Calculated gap between filled and empty levels, outward shift of the neighbours and maximum shift of a host atom across point defects in crystals that contain oxygen

Covered here: 13 point defects in crystals that contain oxygen, each with its gap between filled and empty levels, outward shift of the neighbours and maximum shift of a host atom as calculated by rev-vdW-DF2 in VASP.

| crystal | crystal structure | defect | gap between filled and empty levels (eV) | mean outward shift of neighbours (Å) | max. shift of a host atom (Å) |
|---|---|---|---|---|---|
| AgNO2 | Imm2 | Ag vacancy, cell of 31 atoms | 0.0 | 0.06 | 0.32 |
| Mg2H2O3 | P-3m1 | H vacancy, cell of 27 atoms | 0.0 | 0.08 | 0.30 |
| PbO | P4/nmm | Pb vacancy, −1.5% biaxial strain in the (001) plane, cell of 31 atoms | 0.0 | 0.23 | 0.23 |
| WMoO4 | P-6m2 | W vacancy, +2% biaxial strain in the (0001) plane, cell of 23 atoms | 0.0 | 0.10 | 0.15 |
| GeO | P4/nmm | Ge vacancy, cell of 31 atoms | 0.0 | 0.18 | 0.18 |
| CrBrO | Pmmn | Br vacancy, cell of 23 atoms | 0.4 | 0.01 | 0.13 |
| MgSn3O4 | I4mm | Mg-on-Sn antisite (site 2 of 2), cell of 32 atoms | 1.6 | 0.07 | 0.12 |
| Hg2SO4 | P2/c | S vacancy, cell of 27 atoms | 0.5 | −0.64 | 1.46 |
| SiO2 | I4/mcm | Si vacancy, cell of 23 atoms | 0.2 | 0.07 | 0.08 |
| SnPbO2 | P4/nmm | Sn-on-Pb antisite, +1.6% biaxial strain in the (001) plane, cell of 32 atoms | 0.9 | −0.08 | 0.08 |
| MgPb3O4 | P4mm | Pb vacancy (site 1 of 3), cell of 31 atoms | 0.0 | 0.19 | 0.19 |
| CdH2O2 | P-3m1 | O vacancy, cell of 29 atoms | 2.4 | −1.18 | 1.18 |
| WMoO6 | Pm | Mo vacancy, cell of 31 atoms | 0.7 | −0.30 | 1.49 |

Crystals with a larger gap between filled and empty levels mostly have a smaller outward shift of the neighbours, though there are exceptions. The Mg-on-Sn antisite in MgSn3O4 and the S vacancy in Hg2SO4 run against this tendency: the Mg-on-Sn antisite in MgSn3O4 has the larger gap between filled and empty levels of the two (1.6 eV against 0.5 eV), yet its outward shift of the neighbours is larger (0.07 Å against −0.64 Å).